For 10 point defects in crystals that contain silver, PET-OMAD-S calculations in UPET yield the distance to the site's neighbours and change in volume per atom shown in the table.

| crystal | crystal structure | defect | mean distance to neighbours (Å) | change in volume (%) |
|---|---|---|---|---|
| Ag5Pb2O6 | P-31m | Ga-doped, cell of 26 atoms | 2.03 | -5.258 |
| AgAu2Pd | P2/m | 25% Mg | 2.84 | -0.399 |
| CuAg5Sn2 | Pm | 5% Au, +0.8% biaxial strain in the (001) plane | 2.92 | 0.033 |
| Mg4CdAg5 | P4/mmm | 6.25% In | 2.88 | 0.395 |
| In2Ag9Sn | P2/m | Mg-doped, cell of 24 atoms | 2.96 | 0.469 |
| Ag2GeTeS2 | Imm2 | 25% Cd | 2.63 | 1.921 |
| TiAg | P4/nmm | 12.5% Hf | 2.89 | 2.027 |
| Ag3Au3Sn2 | P-6m2 | 25% Bi | 3.02 | 2.039 |
| Al4Ag | P-6m2 | 25% Pb | 3.33 | 5.564 |
| Ag | fcc | 12.5% Ba | 3.02 | 17.477 |

Al4Ag with 25% Pb has the largest distance to the site's neighbours in the table, at 3.33 Å, and Ga-doped Ag5Pb2O6 the smallest, at 2.03 Å. The change in volume per atom and the distance to the site's neighbours mostly increase together across the table. One exception is Ag2GeTeS2 with 25% Cd compared with CuAg5Sn2 with 5% Au. Its change in volume per atom is larger (1.921 % against 0.033 %), while its distance to the site's neighbours is smaller (2.63 Å against 2.92 Å).